Below are 9 sheets that contain oxygen with their layer spacing and energy above the bulk, as calculated using CP2K with PBE+D3.

<table>
<tr><th>crystal</th><th>layer spacing (Å)</th><th>energy above the bulk (J/m²)</th></tr>
<tr><td>AlHO2</td><td>5.9594</td><td>1.169</td></tr>
<tr><td>Bi2S2O</td><td>14.0356</td><td>0.676</td></tr>
<tr><td>SnO</td><td>4.8842</td><td>0.438</td></tr>
<tr><td>Ge2CO2</td><td>6.3178</td><td>0.394</td></tr>
<tr><td>ZnSn3O4</td><td>4.7950</td><td>0.373</td></tr>
<tr><td>PbO</td><td>6.0933</td><td>0.348</td></tr>
<tr><td>Sr2CuI2O2</td><td>9.9785</td><td>0.306</td></tr>
<tr><td>AlClO</td><td>7.8578</td><td>0.242</td></tr>
<tr><td>ZnSn2O3</td><td>4.1039</td><td>0.172</td></tr>
</table>

Of all entries, Bi2S2O has the largest layer spacing at 14.0356 Å, while ZnSn2O3 has the smallest at 4.1039 Å. Sorting by energy above the bulk does not bring the layer spacings into any recognisable pattern. Averaged over the 3 crystals that contain tin, the layer spacing is 4.5944 Å, against 8.3737 Å for the rest.